## Crystals with the wurtzite structure, computed volume per atom, estimated Vickers hardness and lattice parameter c

The table holds calculated volume per atom, estimated Vickers hardness and lattice parameter c of 6 crystals with the wurtzite structure. Method: GFN1-xTB. Program: tblite 0.8.0.

```
crystal  volume per atom (Å³)  estimated Vickers hardness (GPa)  c (Å)
BN                      5.907                             54.53   4.21
BP                     11.982                             20.69   5.34
GeC                    12.431                             16.48   5.40
AlP                    21.506                              5.59   6.44
AlAs                   21.690                              4.14   6.49
SiGe                   23.157                              5.76   6.65
```

The lattice parameter c and the volume per atom rank the crystals the same way, without exception. SiGe has the largest lattice parameter c in the table, 6.65 Å. The smallest lattice parameter c belongs to BN, with 4.21 Å.